**Results for magnesium interstitials: maximum shift of a host atom and defect formation energy**

This table contains maximum shift of a host atom and defect formation energy of 8 magnesium interstitials. The values come from r2SCAN calculations run in the unnamed plane-wave code.

```
crystal         crystal structure                             defect  max. shift of a host atom (Å)  defect formation energy (eV)
MgPbTeSe                      R3m  Mg interstitial, cell of 29 atoms                          0.515                         1.698
Mg3Sn                    P6_3/mmc  Mg interstitial, cell of 25 atoms                          0.789                         1.902
Ba4Mg2In2Si3Ge               Fmm2  Mg interstitial, cell of 25 atoms                          0.585                         0.455
MgS                     rock salt  Mg interstitial, cell of 55 atoms                          0.432                         5.758
Ba2MgP2                      Ibam  Mg interstitial, cell of 31 atoms                          0.502                         1.880
La2MgIn9                    P-3m1  Mg interstitial, cell of 37 atoms                          0.489                         0.118
MgRuSn4                    I4/mcm  Mg interstitial, cell of 25 atoms                          0.250                         2.652
MgCd3Se4                     R-3m  Mg interstitial, cell of 33 atoms                          0.405                         0.537
```

In this table, maximum shift of a host atom and defect formation energy appear unrelated. The highest defect formation energy in the table belongs to the Mg interstitial in MgS (5.758 eV), the lowest to the Mg interstitial in La2MgIn9 (0.118 eV).